The Drude plasma energy and maximum zone-centre phonon frequency without LO shift shown here for 11 crystals that contain gold are calculated values. VASP was used, with PBEsol as the method. Unlike the other columns, the mean atomic mass follows directly from the formula.

| crystal | Drude plasma energy (eV) | max. phonon at Γ, no LO shift (cm⁻¹) | mean atomic mass (u) |
|---|---|---|---|
| BaAu2 (P6/mmm) | 4.22 | 110 | 177 |
| AuSn3 (Cu3Au type) | 8.09 | 121 | 138 |
| TaAu2 (I4/mmm) | 4.29 | 151 | 192 |
| InCuAu (half-Heusler) | 8.23 | 158 | 125 |
| CoAu3 (Cu3Au type) | 6.19 | 170 | 162 |
| AuIr (CsCl type) | 7.44 | 177 | 195 |
| MnAu (CsCl type) | 7.13 | 179 | 126 |
| MnAu2 (I4/mmm) | 6.44 | 190 | 150 |
| CuAu2 (I4/mmm) | 8.38 | 200 | 152 |
| InCuAuSn (P3m1) | 7.35 | 207 | 124 |
| CoCuAuSn (P3m1) | 3.94 | 266 | 110 |

In this table, Drude plasma energy and mean atomic mass do not appear to be related in any clear way. The Drude plasma energy of CuAu2, 8.38 eV, is the highest value in the table. At the other end, 3.94 eV is obtained for CoCuAuSn.